The following table reports calculated lattice parameter a and density for 13 crystals of space group P3m1 that contain germanium, obtained with PBEsol in CP2K 2026.2. The mean atomic mass listed in the table is not a calculated quantity but follows directly from the chemical formula.

| crystal | a (Å) | density (g/cm³) | mean atomic mass (u) |
|---|---|---|---|
| SrGaGeH | 4.236 | 5.004 | 57.75 |
| Si5Ge5Pb2 | 4.117 | 5.116 | 76.50 |
| SiGe11 | 4.039 | 4.864 | 68.92 |
| SiGe5 | 4.034 | 4.671 | 65.21 |
| SiGe7 | 4.031 | 4.788 | 67.06 |
| Si5Ge6Pb | 4.027 | 4.627 | 65.28 |
| GePb | 4.003 | 8.314 | 139.91 |
| ZrSi5Ge6 | 3.969 | 4.023 | 55.62 |
| Si3Ge | 3.888 | 3.095 | 39.22 |
| TaSiGe2 | 3.787 | 6.414 | 88.57 |
| TaGe2B | 3.763 | 8.205 | 84.25 |
| CaGeBH | 3.694 | 3.852 | 31.13 |
| ZrGeC2 | 3.458 | 5.456 | 46.97 |

Among the crystals considered, GePb has the highest density (8.314 g/cm³), whereas Si3Ge has the lowest density (3.095 g/cm³). The mean atomic mass and the density are positively correlated: where the mean atomic mass is higher, the density is usually higher too. For SiGe7 and ZrGeC2 the trend is reversed: SiGe7 has the higher mean atomic mass of the two (67.06 u against 46.97 u), while its density is lower (4.788 g/cm³ against 5.456 g/cm³). SiGe7 has the heavier atoms, yet it is less dense than ZrGeC2. The reason is the volume per atom, 23.26 Å³ for SiGe7 and 14.30 Å³ for ZrGeC2, which rises by more than the mass does, and density is simply the mean atomic mass divided by this volume. The mean density is 4.700 g/cm³ among the 8 crystals that contain silicon and 6.166 g/cm³ among the remaining ones.